This table holds the outward shift of the neighbours and maximum shift of a host atom of 7 germanium vacancies. The numbers come from PBEsol calculations run in CP2K.

| crystal | crystal structure | defect | mean outward shift of neighbours (Å) | max. shift of a host atom (Å) |
|---|---|---|---|---|
| SiGe3 | P3m1 | Ge vacancy (site 5 of 9), cell of 35 atoms | −0.606 | 2.2 |
| Si3Ge2Sn | Imm2 | Ge vacancy (next to 2 Ge and 2 Si), cell of 29 atoms | −0.598 | 2.1 |
| Si5Ge7 | P3m1 | Ge vacancy (site 5 of 7), cell of 47 atoms | −0.370 | 0.4 |
| CsRbGe2Br6 | Pm | Ge vacancy (site 2 of 2), cell of 29 atoms | −0.232 | 1.7 |
| Li2CdGe | Heusler | Ge vacancy, cell of 31 atoms | −0.023 | 0.1 |
| Ca2Pd3Ge | R-3m | Ge vacancy, cell of 23 atoms | 0.019 | 0.1 |
| Ge2PbC3 | P3m1 | Ge vacancy (site 2 of 2), cell of 23 atoms | 0.093 | 0.4 |

As a rule, a larger outward shift of the neighbours comes with a smaller maximum shift of a host atom. There may be exceptions. The trend is not strict. For the Ge vacancy in Ge2PbC3 the outward shift of the neighbours is 0.093 Å, for the Ge vacancy in Li2CdGe it is −0.023 Å. So the Ge vacancy in Ge2PbC3 has the larger outward shift of the neighbours. But the maximum shift of a host atom of the Ge vacancy in Ge2PbC3 (0.4 Å) is larger than that of the Ge vacancy in Li2CdGe (0.1 Å). The mean maximum shift of a host atom is 1.6 Å for the 3 crystals that contain silicon. It is 0.6 Å for the remaining crystals.